Calculated values of the band gaps for 12 crystals that contain zinc are summarized below. The calculations used WC as implemented in ABINIT. All structures used here were relaxed beforehand with r2SCAN. Unlike the other columns, the mean atomic mass is fixed by the formula and was not calculated.

```
crystal      structure  mean atomic mass (u)  band gap (eV)
V2ZnO6            C2/m                  29.3           2.22
V2Zn2O7           C2/m                  31.3           2.03
ZnCdSi2O6           R3                  33.0           2.98
MgZn3O4           P3m1                  35.6           1.11
Zn2PH            P-6m2                  40.7           0.00
ZnO           wurtzite                  40.7           0.75
Zn3Be2TeS4         R3m                  47.0           1.29
ZnCu2SiSeS3         Cm                  49.5           0.94
ZnSnN2          Pna2_1                  53.0           0.18
ZnSnN2          Pmn2_1                  53.0           0.00
ZnCdSeS           Pmm2                  72.2           0.80
ZrZnCu2Se4       I-42m                  74.9           0.75
```

The mean atomic mass and the band gap broadly move in opposite directions: a higher mean atomic mass usually goes with a smaller band gap. ZnCdSeS runs against this trend. Its mean atomic mass is higher than that of Zn2PH (72.2 u against 40.7 u), yet its band gap is larger (0.80 eV against 0.00 eV). Averaged over the 5 crystals that contain oxygen, the band gap is 1.82 eV. For the remaining crystals, the average is 0.57 eV. Whether each of these crystals can actually be made is not shown by such calculations. Some of them are known only on paper.